Computed ionisation energy, band gap and mean nearest-neighbour distance of films that contain arsenic

For 14 films that contain arsenic we compute the ionisation energy, band gap and mean nearest-neighbour distance with PBEsol in GPAW. The table gives the values.

```
crystal            crystal structure                     film  ionisation energy (eV)  band gap (eV)  mean nearest-neighbour distance (Å)
Ge15As2N18(0001)                   –   8 Å, As at the surface                    5.58            0.9                               1.8471
AlBSbAs(11-20)                   R3m                    7.7 Å                    5.00            0.6                               2.1923
Ir2SbAsS2(001)                  P2_1                   11.8 Å                    5.00            0.4                               2.3633
Al2AsP(010)                   Pmc2_1                   13.6 Å                    5.37            1.3                               2.3851
GaAs(10-10)                 wurtzite                   10.4 Å                    4.94            1.0                               2.4316
AlAs(110)                zinc blende                   12.1 Å                    5.36            0.9                               2.4453
Ga2InAs3(100)                   Imm2                    4.1 Å                    5.20            1.5                               2.4471
GaInAs2(010)                      Cm                    4.1 Å                    5.18            1.5                               2.4651
Al2In3SbAs4(010)                  Cm                    6.4 Å                    5.06            0.3                               2.5448
AlIn2SbAs2(11-20)               P3m1                    4.3 Å                    5.18            1.5                               2.5465
In3As2P(110)                  C222_1                   17.1 Å                    4.89            0.8                               2.5858
InAs(110)                          –  11 Å, As at the surface                    4.88            0.6                               2.6194
In2SbAs(11-20)                  P3m1                    8.9 Å                    4.93            1.0                               2.6605
KSnAs(10-10)                       –   7 Å, As at the surface                    3.22            0.4                               2.8440
```

The ionisation energy and the mean nearest-neighbour distance tend to run in opposite directions: where the ionisation energy is higher, the mean nearest-neighbour distance is usually smaller. A comparison of Ga2InAs3(100) and AlBSbAs(11-20) runs against this tendency. Ga2InAs3(100) has the higher ionisation energy of the two (5.20 eV against 5.00 eV), while its mean nearest-neighbour distance (2.4471 Å) is larger than that of AlBSbAs(11-20) (2.1923 Å).